Films with (110) faces that contain nitrogen: minimum direct gap and mean nearest-neighbour distance

Listed here are 8 films with (110) faces that contain nitrogen, each with its minimum direct gap and mean nearest-neighbour distance as calculated in Quantum ESPRESSO at the PBE level.

```
crystal        crystal structure    film  minimum direct gap (eV)  mean nearest-neighbour distance (Å)
NbN(110)                  I4_1md   6.2 Å                      0.3                                 2.13
InN(110)             zinc blende  14.3 Å                      0.3                                 2.16
ScN(110)               rock salt   9.6 Å                      0.8                                 2.12
MgHf2IN3(110)             P4/mmm   4.5 Å                      1.3                                 2.22
ScAlN2(110)               P4/mmm   8.7 Å                      1.4                                 2.08
Ti2N2O(110)               Cmc2_1   5.2 Å                      2.2                                 1.81
BN(110)              zinc blende   6.4 Å                      2.6                                 1.51
AlN(110)             zinc blende   7.8 Å                      2.7                                 1.85
```

There is a general tendency for the minimum direct gap to be smaller in crystals whose mean nearest-neighbour distance is larger, with some exceptions. MgHf2IN3(110) and NbN(110) break the pattern: MgHf2IN3(110) has the larger mean nearest-neighbour distance of the two (2.22 Å versus 2.13 Å), and still its minimum direct gap (1.3 eV) is larger than that of NbN(110) (0.3 eV). The largest mean nearest-neighbour distance in the table belongs to MgHf2IN3(110) (2.22 Å), and the smallest to BN(110) (1.51 Å).